Using the unnamed code at the PBEsol level, the lattice parameter a, effective electron mass and refractive index were worked out for 7 crystals of space group Im-3m, as the table shows.

| crystal | a (Å) | electron mass (mₑ) | long-wavelength refractive index |
|---|---|---|---|
| La3LuAl4O12 | 7.485 | 0.517 | 2.20 |
| LaLu3Al4O12 | 7.367 | 0.467 | 2.18 |
| K4Br3Cl | 7.779 | 0.338 | 1.70 |
| Cs4BrCl3 | 8.233 | 0.324 | 1.74 |
| Rb4Br3Cl | 8.063 | 0.318 | 1.71 |
| K4I3Cl | 8.268 | 0.310 | 1.79 |
| Cs4Br3Cl | 8.407 | 0.304 | 1.77 |

At one end of the range was La3LuAl4O12, with an effective electron mass of 0.517 mₑ. At the other was Cs4Br3Cl, with 0.304 mₑ. Crystals with a larger lattice parameter a mostly had a smaller effective electron mass. One exception was La3LuAl4O12 compared with LaLu3Al4O12. Its lattice parameter a was larger, at 7.485 Å versus 7.367 Å, but its effective electron mass, at 0.517 mₑ, was larger than the 0.467 mₑ of LaLu3Al4O12. The series K4Br3Cl 0.338 mₑ, Rb4Br3Cl 0.318 mₑ, Cs4Br3Cl 0.304 mₑ replaced one element by the next one down its group, and the effective electron mass dropped with each step.